## Gap between filled and empty levels and maximum atomic spin moment of point defects in crystals that contain silicon

Calculated gap between filled and empty levels and maximum atomic spin moment for 10 point defects in crystals that contain silicon follow. Method: PBE+D3(BJ), program: GPAW. Geometry came from a prior PBEsol relaxation.

| crystal | crystal structure | defect | gap between filled and empty levels (eV) | max. spin moment of an atom (μB) |
|---|---|---|---|---|
| SnSiO4 | Cmmm | Si vacancy, +0.8% biaxial strain in the (001) plane, cell of 23 atoms | 0.00 | 0.356 |
| Si3GeO8 | C2 | Si vacancy (site 2 of 2), cell of 23 atoms | 1.09 | 0.586 |
| Si3N4 | P6_3/m | 12.5% C | 0.11 | 0.223 |
| Si3Ge3N8 | Pm | Ge vacancy (site 1 of 3), cell of 27 atoms | 0.00 | 0.340 |
| Ge2SiN4 | P2_1/m | Ge vacancy (site 2 of 2), cell of 27 atoms | 0.00 | 0.333 |
| Si2GeO6 | C2 | 12.5% B | 0.14 | 0.151 |
| ZnSiO3 | R32 | Si vacancy, cell of 39 atoms | 0.00 | 0.161 |
| SiO2 | Ima2 | 4.17% N | 0.84 | 0.287 |
| Si3SnO8 | C2 | Al-doped, cell of 24 atoms | 0.00 | 0.096 |
| Li2SiO3 | Cmc2_1 | In-doped, cell of 36 atoms | 0.04 | 0.165 |

Gap between filled and empty levels and maximum atomic spin moment show no clear relation in this table.